Films with (110) faces: mean nearest-neighbour distance and surface energy

For 10 films with (110) faces, the mean nearest-neighbour distance and surface energy were calculated at the PET-OMat-S level in UPET. The results are tabulated below.

| crystal | crystal structure | film | mean nearest-neighbour distance (Å) | surface energy (J/m²) |
|---|---|---|---|---|
| Al5Co2NiIr2(110) | P2/m | 10.6 Å | 2.46 | 2.37 |
| NiCu(110) | C2/m | 4.8 Å | 2.40 | 2.23 |
| Al2CoIr(110) | Heusler | 8.3 Å | 2.51 | 1.94 |
| TiPdSi(110) | half-Heusler | 6.2 Å | 2.48 | 1.89 |
| Ti(110) | fcc | 17.2 Å | 2.84 | 1.77 |
| Zn2NiPt(110) | Pmmm | 6.4 Å | 2.55 | 1.28 |
| Li2GaAu(110) | F-43m | 6.5 Å | 2.61 | 0.77 |
| InP(110) | zinc blende | 12.6 Å | 2.56 | 0.58 |
| AlSb(110) | zinc blende | 13.1 Å | 2.68 | 0.54 |
| NaCl(110) | rock salt | 6.0 Å | 2.78 | 0.33 |

A larger mean nearest-neighbour distance mostly went together with a lower surface energy. The trend did not hold for Ti(110) compared with InP(110). Although Ti(110) had the larger mean nearest-neighbour distance (2.84 Å versus 2.56 Å), its surface energy (1.77 J/m²) was higher than that of InP(110) (0.58 J/m²). The surface energy ranged from 0.33 J/m² for NaCl(110) to 2.37 J/m² for Al5Co2NiIr2(110).